### Calculated mean nearest-neighbour distance, band gap and Debye temperature of crystals of four elements

For 8 crystals of four elements, the mean nearest-neighbour distance, band gap and Debye temperature were calculated with PBEsol using the unnamed plane-wave code. The results are collected in the following table.

| crystal | structure | mean nearest-neighbour distance (Å) | band gap (eV) | elastic Debye temperature (K) |
|---|---|---|---|---|
| Mg2AlAgS4 | I-42m | 2.3385 | 2.326 | 307 |
| Li2NbVO6 | R-3 | 1.9044 | 1.366 | 754 |
| Ti2SiGeO8 | Immm | 1.8459 | 1.179 | 829 |
| Ba2ZrPdO6 | Fm-3m | 2.1804 | 1.177 | 516 |
| La2TaNbS8 | C2 | 2.4512 | 0.417 | 283 |
| Ga2Tl2Te3Se | Fmm2 | 2.7444 | 0.229 | 159 |
| Ti2WMoSi4 | Pmm2 | 2.5983 | 0.000 | 496 |
| InBSbN | R3m | 1.8854 | 0.000 | 356 |

- There is a general tendency for the Debye temperature to be lower in crystals whose mean nearest-neighbour distance is larger.
- The tendency does not hold for Ba2ZrPdO6 and InBSbN. Although the mean nearest-neighbour distance of Ba2ZrPdO6 is larger (2.1804 Å, compared with 1.8854 Å), its Debye temperature of 516 K is higher than the 356 K of InBSbN.
- A similar mean nearest-neighbour distance does not imply a similar Debye temperature: Li2NbVO6 (1.9044 Å) and InBSbN (1.8854 Å) have values of the Debye temperature of 754 K and 356 K.